### Bismuth-doped crystals: maximum gap near the Fermi level and maximum atomic spin moment

The table lists 15 bismuth-doped crystals. For each crystal it gives the maximum gap near the Fermi level and maximum atomic spin moment. All values were calculated with HSE06 in the unnamed plane-wave code. The geometry of each crystal was first relaxed with r2SCAN.

```
crystal      crystal structure                             defect  max. gap near the Fermi level (eV)  max. spin moment of an atom (μB)
Si3SnO8                   Immm         Bi-doped, cell of 48 atoms                               1.926                              0.16
CdSnO3                     R-3         Bi-doped, cell of 40 atoms                               1.205                              0.16
Mg2Cd3Se5                I-4m2         Bi-doped, cell of 50 atoms                               1.124                              0.31
Rb2MnS2                   Ibam         Bi-doped, cell of 30 atoms                               1.275                              4.32
Mg2HfGeO6                   R3         Bi-doped, cell of 40 atoms                               2.622                              0.19
Sc2S3                     Fddd         Bi-doped, cell of 40 atoms                               0.410                              0.35
CdCuAgSiTe4                I-4         Bi-doped, cell of 40 atoms                               0.661                              0.10
BeSe               zinc blende         Bi-doped, cell of 54 atoms                               2.129                              0.18
Ge2SnO6                   C2/c         Bi-doped, cell of 36 atoms                               2.086                              0.19
Sn2O3                        –  Bi-doped, sheet, cell of 30 atoms                               2.573                              0.11
Li2TiF6               P4_2/mnm         Bi-doped, cell of 36 atoms                               2.372                              0.15
CaWO4                   I4_1/a         Bi-doped, cell of 48 atoms                               4.332                              0.19
ZnAg2I4                 Pmn2_1         Bi-doped, cell of 28 atoms                               1.392                              0.45
GeS2                      Fdd2         Bi-doped, cell of 36 atoms                               1.821                              0.24
BeSiN2                  Pna2_1         Bi-doped, cell of 64 atoms                               2.622                              0.20
```

In this table, the maximum atomic spin moment and the maximum gap near the Fermi level show no clear relation. Bi-doped CaWO4 has the largest maximum gap near the Fermi level in the table, at 4.332 eV. Bi-doped Sc2S3 has the smallest, at 0.410 eV.